### Calculated band gaps across crystals that contain zirconium

Using PBE0@PBE in GPAW 26.7.0, we calculated the band gaps of 11 crystals that contain zirconium, and the results are listed below. Structure relaxation was done separately, with PBE+D3(BJ), ahead of the calculations reported here. The column for mean atomic mass is taken from the formula of each crystal, not from the calculations.

| crystal | band gap (eV) | mean atomic mass (u) |
|---|---|---|
| ZrHf2Se6 (C2/m) | 1.57 | 102.45 |
| ZrHfSe4 (P-3m1) | 1.59 | 97.60 |
| ZrHf2Se4S2 (Cm) | 1.77 | 92.02 |
| ZrPbBr2O2 (P4mm) | 3.84 | 81.70 |
| Zr2Se3S (Cm) | 1.52 | 75.24 |
| Zr2Hf2SnS10 (P-3m1) | 2.38 | 65.25 |
| SrZrBr2O2 (P4mm) | 4.72 | 61.77 |
| ZrBrN (Pmmn) | 3.76 | 61.71 |
| ZrHfCl8 (P2) | 5.98 | 55.33 |
| ZrS2 (CdI2 type) | 2.25 | 51.78 |
| ZrCl4 (P2/c) | 5.94 | 46.60 |

In most cases, the crystals with a higher mean atomic mass show a smaller band gap. Exceptions exist. Take ZrPbBr2O2: its mean atomic mass, 81.70 u, is higher than that of ZrS2, 51.78 u. Yet its band gap, 3.84 eV, is larger than that of ZrS2, 2.25 eV. Of all entries, ZrHfCl8 has the largest band gap at 5.98 eV, and Zr2Se3S has the smallest band gap at 1.52 eV.